### Calculated band gap and formation energy of crystals of space group Immm that contain sulfur

Calculations with PBEsol in Quantum ESPRESSO were carried out for 8 crystals of space group Immm that contain sulfur. The table gives the resulting band gap and formation energy. The mean atomic mass is not a product of the calculations. It is fixed by the chemical formula.

<table>
<tr><th>crystal</th><th>band gap (eV)</th><th>formation energy (eV/atom)</th><th>mean atomic mass (u)</th></tr>
<tr><td>Mg3Zn2S5</td><td>1.258</td><td>-1.11</td><td>36.40</td></tr>
<tr><td>BaS2</td><td>0.762</td><td>-1.45</td><td>67.15</td></tr>
<tr><td>MgCd2S3</td><td>0.558</td><td>-0.85</td><td>57.55</td></tr>
<tr><td>SrS2</td><td>0.346</td><td>-1.41</td><td>50.58</td></tr>
<tr><td>Pb3SeS2</td><td>0.165</td><td>-0.55</td><td>127.45</td></tr>
<tr><td>NiAsS</td><td>0.000</td><td>-0.11</td><td>55.23</td></tr>
<tr><td>La2ScS3</td><td>0.000</td><td>-2.10</td><td>69.83</td></tr>
<tr><td>CaS2</td><td>0.000</td><td>-1.34</td><td>34.73</td></tr>
</table>

Comparing the band gap with the formation energy across the table reveals no clear pattern. The band gap increases monotonically in the series CaS2 0.000 eV, SrS2 0.346 eV, BaS2 0.762 eV, in which one element descends through its group.